**Crystals of three elements: band gaps**

The table lists the band gaps of 10 crystals of three elements, calculated with revTPSS in VASP. All structures had been relaxed with rev-vdW-DF2 prior to these calculations. Mean atomic masses are derived from the formulae and do not result from the calculations.

<table>
<tr><th>crystal</th><th>structure</th><th>band gap (eV)</th><th>mean atomic mass (u)</th></tr>
<tr><td>AlB2P3</td><td>Cmcm</td><td>0.619</td><td>23.59</td></tr>
<tr><td>CrAlC</td><td>R-3m</td><td>0.000</td><td>30.33</td></tr>
<tr><td>WMoO6</td><td>Amm2</td><td>0.166</td><td>46.97</td></tr>
<tr><td>ReMoO6</td><td>Amm2</td><td>0.000</td><td>47.27</td></tr>
<tr><td>MgSn2O3</td><td>P4/nmm</td><td>1.122</td><td>51.62</td></tr>
<tr><td>GeSn3O4</td><td>P2_1</td><td>1.432</td><td>61.59</td></tr>
<tr><td>SiPbC2</td><td>Pmm2</td><td>0.000</td><td>64.83</td></tr>
<tr><td>AlBSb2</td><td>Pmma</td><td>0.000</td><td>70.33</td></tr>
<tr><td>W4Te7Se</td><td>P3m1</td><td>0.599</td><td>142.29</td></tr>
<tr><td>ReWTe4</td><td>P-6m2</td><td>0.000</td><td>146.74</td></tr>
</table>

Mean band gap: 0.680 eV for the 4 crystals that contain oxygen, 0.203 eV for the rest. Within this table, band gap does not follow mean atomic mass in any evident way.